# Sheets that contain tungsten compared by band gap and mean nearest-neighbour distance

For 11 sheets that contain tungsten we calculated the band gap and mean nearest-neighbour distance with PBE+D3(BJ), using VASP. The results are collected in the table below.

| crystal | form | band gap (eV) | mean nearest-neighbour distance (Å) |
|---|---|---|---|
| ReWSe4 | single layer | 0.0 | 2.521 |
| ReWMo2S8 | single layer | 0.0 | 2.402 |
| NbWSe4 | single layer | 0.0 | 2.576 |
| ReW3Se2S6 | single layer | 0.0 | 2.425 |
| ReWTe2S2 | single layer | 0.0 | 2.494 |
| TaWSe4 | single layer | 0.0 | 2.557 |
| WTeC | 2 layers | 0.0 | 2.322 |
| Ta2WS6 | single layer | 0.0 | 2.433 |
| WTeSe | turned 180°, Te over W | 0.8 | 2.606 |
| WMoTe3S | single layer | 1.1 | 2.565 |
| WS2 | turned 180°, S over W | 1.4 | 2.409 |

The mean nearest-neighbour distance spans a range from 2.322 Å for WTeC up to 2.606 Å for WTeSe. Knowing the mean nearest-neighbour distance of a crystal in this set does not tell you much about its band gap. NbWSe4 and WMoTe3S are close in mean nearest-neighbour distance, at 2.576 Å and 2.565 Å, while their band gap differs noticeably: 0.0 eV for NbWSe4, 1.1 eV for WMoTe3S.